Degree of spin polarisation near the Fermi level and Fermi velocity of crystals that contain iron

The data set covers 13 crystals that contain iron. For each of them it gives the degree of spin polarisation near the Fermi level and Fermi velocity, calculated with PBEsol using GPAW.

| crystal | degree of spin polarisation (%) | mean Fermi velocity (×10⁵ m/s) |
|---|---|---|
| Fe3Pd (Fm-3m) | 68.91 | 2.483 |
| Fe3W (Cu3Au type) | 45.06 | 3.037 |
| FeAu3 (C2/m) | 60.78 | 4.121 |
| LaZn2Fe (P4/mmm) | 49.10 | 2.370 |
| FeNiSbBr (P3m1) | 64.38 | 1.788 |
| CrFeCoNi (Pmm2) | 2.60 | 2.748 |
| FeRh2Sn (Heusler) | 68.71 | 1.881 |
| Fe2Si (I4/mmm) | 33.80 | 2.898 |
| InFeCuMo (P4mm) | 10.41 | 2.940 |
| Ta2FeRu (P4/mmm) | 37.88 | 3.746 |
| FeAgO2 (R-3m) | 88.72 | 1.241 |
| ZnFeTe2 (R3m) | 77.02 | 1.346 |
| CdFeSO (R3m) | 53.51 | 1.911 |

- Crystals with a higher degree of spin polarisation near the Fermi level mostly have a lower Fermi velocity, though not every pair follows this.
- One exception is FeAu3: its degree of spin polarisation near the Fermi level is higher than that of CrFeCoNi (60.78 % against 2.60 %), yet its Fermi velocity is higher, at 4.121 ×10⁵ m/s against 2.748 ×10⁵ m/s.
- At the top end of the degree of spin polarisation near the Fermi level range stands FeAgO2 with 88.72 %. The bottom end is CrFeCoNi with 2.60 %.